The densities below were calculated for 17 crystals that contain sulfur with PBEsol, using VASP. Unlike the other columns, the mean atomic mass is taken from the formula.

```
crystal     structure  mean atomic mass (u)  density (g/cm³)
KS              P-62m                 35.58              2.0
NaS3N            R-3c                 26.64              2.4
Mg2ScCuS4        Amm2                 35.67              2.8
ZnSiS3             Cc                 37.93              3.1
Mg3SeS2        I4/mmm                 36.00              3.3
VS2              Pnnm                 38.35              4.1
LiCo2S2O2          Cm                 31.56              4.5
MnS2             Pnnm                 39.69              4.9
Li2InBiS4        C2/m                 58.24              5.0
Cd4TeS3          P3m1                 84.18              5.2
Ge3SnTe2S2     P4/mmm                 81.99              5.6
Zr2Pb3S7       I4/mmm                 85.71              5.8
La4Se3SO2      Pmc2_1                 85.66              5.9
Pb2TeS5          C2/c                 87.79              5.9
Ba2LaAg5S6       C2/m                 81.81              5.9
AgBiS2            R3m                 95.24              6.1
Au2S3I           R-3m                102.84              7.3
```

Crystals with a higher density mostly have a higher mean atomic mass as well. Compare LiCo2S2O2 and ZnSiS3: the density of LiCo2S2O2 is higher (4.5 g/cm³ against 3.1 g/cm³), but its mean atomic mass is lower (31.56 u against 37.93 u). Although the atoms of ZnSiS3 are heavier, its volume per atom of 20.327 Å³ against 11.671 Å³ for LiCo2S2O2 more than makes up for it, so ZnSiS3 is the less dense of the two.